**Chromium-doped crystals and their computed substitution energy, gap between filled and empty levels, maximum atomic spin moment and change in volume per atom**

Calculations with HSE06 in the unnamed code supply the substitution energy, gap between filled and empty levels, maximum atomic spin moment and change in volume per atom of 7 chromium-doped crystals, and the table collects the results.

```
crystal,crystal structure,defect,substitution energy (eV),gap between filled and empty levels (eV),max. spin moment of an atom (μB),change in volume (%)
Ta2O5,Cmmm,"Cr-doped, cell of 28 atoms",5.8,2.41,1.00,-1.6
ZrSiO4,I4_1/amd,"Cr-doped, cell of 48 atoms",3.8,3.70,1.60,1.0
Hf3N4,I-43d,"Cr-doped, cell of 28 atoms",4.7,0.81,2.14,-0.6
InGaZnO4,R3m,"Cr-doped, cell of 28 atoms",-1.4,3.11,2.69,-2.4
CaF2,fluorite,"Cr-doped, cell of 24 atoms",4.5,4.37,3.46,-0.9
BiFeO3,R3c,"Cr-doped, cell of 40 atoms",-1.5,3.28,4.07,-3.0
MnGa2Se4,I-4,"Cr-doped, cell of 35 atoms",0.9,1.92,4.56,0.3
```

Cr-doped MnGa2Se4 stands out with a maximum atomic spin moment of 4.56 μB, the largest in the table, while the maximum atomic spin moment of Cr-doped Ta2O5, at 1.00 μB, is the smallest. As a tendency, the crystals whose substitution energy is higher show a smaller maximum atomic spin moment, even if a few do not fit. Cr-doped Hf3N4 and Cr-doped ZrSiO4 run against this tendency. Cr-doped Hf3N4 has the higher substitution energy (4.7 eV against 3.8 eV), while its maximum atomic spin moment of 2.14 μB is larger than the 1.60 μB of Cr-doped ZrSiO4.

All defects are taken to be neutral, and the energies are given for atoms exchanged with the pure elements.